# Table of mean nearest-neighbour distance and surface energy for films that contain aluminium

The mean nearest-neighbour distance and surface energy of 8 films that contain aluminium were calculated with PET-OMAD-S, using UPET 0.3.1, and are collected in the table.

```
crystal,crystal structure,film,mean nearest-neighbour distance (Å),surface energy (J/m²)
MgAlAg2(110),Heusler,9.2 Å,2.7568,0.87
AlAu(010),P2_1/m,7.0 Å,2.5141,1.23
Al3In2P5(11-20),R3m,4.0 Å,2.3574,0.71
AlCuO2(10-10),P6_3/mmc,9.9 Å,1.8488,1.03
Al2Ga2InP5(100),I-4m2,7.8 Å,2.3580,0.88
AlPO4(100),I-4,5.1 Å,1.5813,0.63
Al3In(0001),P6_3/mmc,12.8 Å,2.8885,0.66
Al3Ga2As2P3(010),Cm,5.9 Å,2.3605,0.90
```

In this table the mean nearest-neighbour distance and the surface energy show no clear relation.